The minimum direct gap and ionisation energy shown below were not measured but calculated, with vdW-DF-C09 in SIESTA, for 6 films that contain oxygen. It is important to know that the atomic positions and cell shapes came from an earlier relaxation with HSE06.

| crystal | crystal structure | film | minimum direct gap (eV) | ionisation energy (eV) |
|---|---|---|---|---|
| CaWO4(101) | I4_1/a | 4.7 Å | 5.1 | 6.97 |
| La2MgHfO6(11-20) | R-3 | 5.7 Å | 3.9 | 5.42 |
| TiO2(110) | Pbcn | 3.5 Å | 3.3 | 7.52 |
| ZnGeO3(100) | Pnma | 7.6 Å | 1.6 | 6.50 |
| Ba4P2O(110) | Cmce | 13.0 Å | 1.3 | 1.64 |
| Ca2PtO4(100) | Pbam | 14.3 Å | 0.6 | 3.98 |

If we sort the table by ionisation energy, TiO2(110) comes out on top with 7.52 eV, and Ba4P2O(110) sits at the bottom with 1.64 eV. There is a clear trend between the minimum direct gap and the ionisation energy. On the whole, the crystals with a larger minimum direct gap also show a higher ionisation energy. An exception can be found in CaWO4(101) and TiO2(110). With 5.1 eV, CaWO4(101) has a larger minimum direct gap than TiO2(110) with 3.3 eV, yet its ionisation energy (6.97 eV) is lower than the ionisation energy of TiO2(110) (7.52 eV).